We calculate the density and mean nearest-neighbour distance of 12 crystals of space group Cm with SevenNet-l3i5 in SevenNet, and the following table reports the results. The calculations do not produce the mean atomic mass. We obtain it from the formula.

| crystal | density (g/cm³) | mean nearest-neighbour distance (Å) | mean atomic mass (u) |
|---|---|---|---|
| InAuPd3 | 12.188 | 2.796 | 126.2 |
| Ta3Nb2C5 | 11.189 | 2.271 | 78.9 |
| Bi5SbAs6 | 7.449 | 2.719 | 134.7 |
| NbMoSi2Ge2 | 7.233 | 2.676 | 65.0 |
| CdSnO3 | 7.091 | 2.110 | 55.8 |
| HfGeN2O | 6.111 | 1.858 | 59.0 |
| Mg2HgO3 | 5.840 | 2.030 | 49.5 |
| HfSnS3O | 5.307 | 2.261 | 68.2 |
| AlGa2In2As4P | 4.777 | 2.485 | 72.7 |
| AlGaIn2P4 | 3.972 | 2.436 | 56.3 |
| ScB3N4 | 3.255 | 1.554 | 16.7 |
| Si7Sn | 2.969 | 2.394 | 39.4 |

On the whole, the mean atomic mass grows with the density, although the trend admits exceptions. CdSnO3 and AlGa2In2As4P depart from the trend. With a density of 7.091 g/cm³, CdSnO3 exceeds AlGa2In2As4P (4.777 g/cm³), yet the mean atomic mass of CdSnO3, 55.8 u, is lower than that of AlGa2In2As4P, 72.7 u. AlGa2In2As4P is less dense than CdSnO3 even though its atoms are heavier. The reason lies in the room they take up: the volume per atom is 25.263 Å³ for AlGa2In2As4P against 13.072 Å³ for CdSnO3, and density is mean atomic mass divided by volume per atom. A comparison of HfGeN2O with HfSnS3O gives one more exception. The density is higher for HfGeN2O (6.111 g/cm³) than for HfSnS3O (5.307 g/cm³), but the mean atomic mass is lower for HfGeN2O (59.0 u) than for HfSnS3O (68.2 u). What makes HfSnS3O less dense than HfGeN2O, in spite of its heavier atoms, is the volume per atom. It amounts to 21.350 Å³ for HfSnS3O and to 16.039 Å³ for HfGeN2O. InAuPd3 shows the highest density in the table (12.188 g/cm³), while Si7Sn shows the lowest (2.969 g/cm³).

Such calculations do not establish that all of these crystals can be made, and some of them have so far appeared only on paper.